**Calculated lattice parameter c and volume per atom for crystals of the WC type**

We calculate the lattice parameter c and volume per atom of 12 crystals of the WC type with PBEsol, using Quantum ESPRESSO, and collect the results below.

<table>
<tr><th>crystal</th><th>c (Å)</th><th>volume per atom (Å³)</th></tr>
<tr><td>TiO</td><td>2.796</td><td>9.42</td></tr>
<tr><td>InNi</td><td>3.919</td><td>15.72</td></tr>
<tr><td>CoOs</td><td>4.054</td><td>12.20</td></tr>
<tr><td>ZnCo</td><td>4.113</td><td>11.59</td></tr>
<tr><td>CoIr</td><td>4.128</td><td>12.52</td></tr>
<tr><td>CoPt</td><td>4.208</td><td>13.07</td></tr>
<tr><td>CuRu</td><td>4.295</td><td>12.62</td></tr>
<tr><td>RhMo</td><td>4.388</td><td>14.29</td></tr>
<tr><td>CoAg</td><td>4.479</td><td>13.78</td></tr>
<tr><td>PtIr</td><td>4.490</td><td>14.59</td></tr>
<tr><td>CdPt</td><td>4.562</td><td>16.71</td></tr>
<tr><td>ZrAl</td><td>4.890</td><td>19.43</td></tr>
</table>

Crystals with a larger volume per atom mostly have a larger lattice parameter c as well. InNi and CuRu go the other way. InNi has the larger volume per atom, 15.72 Å³ against 12.62 Å³, and still its lattice parameter c is smaller, 3.919 Å against 4.295 Å. ZrAl has the largest volume per atom in the table, at 19.43 Å³, and TiO the smallest, at 9.42 Å³.